Point defects in crystals that contain barium and their density of states near the Fermi level and defect formation energy

Below, 10 point defects in crystals that contain barium are compared by their density of states near the Fermi level and defect formation energy. Every entry is a calculated result, obtained with PBEsol in VASP 6.6.1.

```
crystal    crystal structure                                               defect  DOS within 0.4 eV of the Fermi level (states/eV per atom)  defect formation energy (eV)
BaCdSnH2                P3m1                         Sn vacancy, cell of 39 atoms                                                       0.10                         2.251
BaZn2As2              I4/mmm                  Zn-on-As antisite, cell of 25 atoms                                                       0.24                         2.167
Ba2NbFeO6             P4/mmm  O vacancy (next to 1 Fe and 1 Nb), cell of 29 atoms                                                       0.24                         3.989
Ba2CuHgO4             P4/mmm                         Hg vacancy, cell of 31 atoms                                                       0.28                         1.497
BaPtSi3                 I4mm                     C interstitial, cell of 26 atoms                                                       0.33                         1.651
BaAl4                 I4/mmm           Al vacancy (4-fold site), cell of 24 atoms                                                       0.33                         0.965
BaRu2P2               I4/mmm                     B interstitial, cell of 26 atoms                                                       0.37                         1.446
BaRh2AsP                I4mm                   P-on-As antisite, cell of 25 atoms                                                       0.61                        -0.426
Ba6Bi3O2              I4/mmm                     O interstitial, cell of 34 atoms                                                       0.61                        -2.282
Ba3Sr                  Fm-3m          Ba vacancy (next to 8 Ba), cell of 31 atoms                                                       1.48                         0.953
```

The density of states near the Fermi level ranges from 0.10 states/eV per atom for the Sn vacancy in BaCdSnH2 to 1.48 states/eV per atom for the Ba vacancy in Ba3Sr. A higher density of states near the Fermi level usually goes together with a lower defect formation energy in this table. The tendency does not hold for the Ba vacancy in Ba3Sr and the O interstitial in Ba6Bi3O2. Of the two, the Ba vacancy in Ba3Sr has the higher density of states near the Fermi level, at 1.48 states/eV per atom compared with 0.61 states/eV per atom. Its defect formation energy, however, is higher: 0.953 eV compared with -2.282 eV.

The defect energies are for neutral defects. They refer to atoms exchanged with the pure elements.